The band gap and bulk modulus listed here for 9 crystals with the antifluorite structure are calculated values. We obtained them with PBEsol+D3(BJ) in the unnamed code. The column with the mean atomic mass was not calculated. It is simply worked out from the chemical formula.

| crystal | band gap (eV) | mean atomic mass (u) | bulk modulus (GPa) |
|---|---|---|---|
| Rb2S | 2.11 | 68 | 20 |
| Na2Te | 2.19 | 58 | 24 |
| Li2Te | 2.25 | 47 | 31 |
| K2S | 2.49 | 37 | 23 |
| Li2Se | 2.75 | 31 | 40 |
| Na2S | 2.62 | 26 | 34 |
| Na2O | 2.18 | 21 | 55 |
| Be2C | 1.09 | 10 | 215 |
| Li2O | 4.98 | 10 | 92 |

As a rule, the mean atomic mass is lower where the bulk modulus is higher. This is a tendency, not a strict law. Na2Te and K2S go against this tendency. Na2Te has the higher bulk modulus of the two (24 GPa against 23 GPa), yet its mean atomic mass (58 u) is higher than that of K2S (37 u). The bulk modulus ranges from 20 GPa for Rb2S to 215 GPa for Be2C.